**Computed Young's modulus, elastic constant C44 and elastic constant C12, crystals of two elements**

This table holds Young's modulus, elastic constant C44 and elastic constant C12 of 10 crystals of two elements, each computed with SCAN using GPAW.

```
crystal    structure  Young's modulus (GPa)  C44 (GPa)  C12 (GPa)
GeS        rock salt                  127.8       37.0         12
LiH        rock salt                   92.8       50.1         13
PbS        rock salt                   82.9       20.8         18
LiBr       rock salt                   47.1       21.0         18
LiCl       rock salt                   61.5       27.3         22
ZnTe     zinc blende                   67.3       35.0         40
GaAs        wurtzite                  115.9       38.2         49
InP         wurtzite                   90.1       29.1         49
GaP         wurtzite                  138.2       45.4         60
AlP         wurtzite                  128.2       41.0         62
```

The Young's modulus and the elastic constant C44 tend to rise together, with some exceptions. GeS and LiH run against this: GeS has the higher Young's modulus (127.8 GPa against 92.8 GPa), yet its elastic constant C44 is lower, 37.0 GPa against 50.1 GPa.